### Crystals of space group P-4m2: Grüneisen parameter and band gap

This brief covers 10 crystals of space group P-4m2. Their Grüneisen parameter and band gap were calculated with PBEsol, run in Quantum ESPRESSO.

| crystal | Grüneisen parameter at 300 K | band gap (eV) |
|---|---|---|
| Zn2SeO | 0.75 | 0.00 |
| Li2Al2SiGe | 1.14 | 0.00 |
| Cu2IBr | 1.22 | 0.72 |
| Si7Ge | 0.48 | 0.41 |
| MgZnS2 | 0.59 | 2.56 |
| Zn2SO | 0.78 | 0.51 |
| ZnBeSe2 | 0.86 | 2.36 |
| Ga2PN | 0.88 | 0.00 |
| MgHgTe2 | 0.32 | 0.56 |
| In2SbAs | 0.60 | 0.00 |

Sorting by Grüneisen parameter does not bring the band gap into any clear order.